This table holds calculated density and band gap for 13 crystals that contain carbon. The method was SG4, run in VASP 6.6.1.

\begin{tabular}{lrr}
\hline
crystal & density (g/cm³) & band gap (eV) \\
\hline
V2GeC (P6\_3/mmc) & 6.72 & 0.0 \\
GeC (Iba2) & 6.22 & 0.0 \\
Hf4CN2 (I4/mmm) & 13.50 & 0.0 \\
V2GeC (R3m) & 6.74 & 0.0 \\
Ti4CN2 (I4/mmm) & 5.10 & 0.0 \\
Zr3C (R-3c) & 6.43 & 0.0 \\
LuIn3C3 (P6\_3/mmc) & 8.43 & 0.3 \\
ScIn3C3 (P6\_3/mmc) & 6.68 & 0.4 \\
Mg3BeC2 (Pn-3m) & 2.50 & 0.6 \\
Mg2C (antifluorite) & 2.53 & 0.6 \\
MgBeC (half-Heusler) & 2.54 & 0.7 \\
MgBe7C4 (P-43m) & 2.50 & 0.8 \\
Be2C (antifluorite) & 2.50 & 1.0 \\
\hline
\end{tabular}

Averaged over the 4 crystals that contain beryllium, the density is 2.51 g/cm³. Averaged over the others, it is 6.93 g/cm³. Where the density is higher, the band gap is mostly smaller. Check LuIn3C3 and GeC for yourself. LuIn3C3 has the higher density (8.43 g/cm³, against 6.22 g/cm³ for GeC), yet its band gap (0.3 eV) is larger than that of GeC (0.0 eV).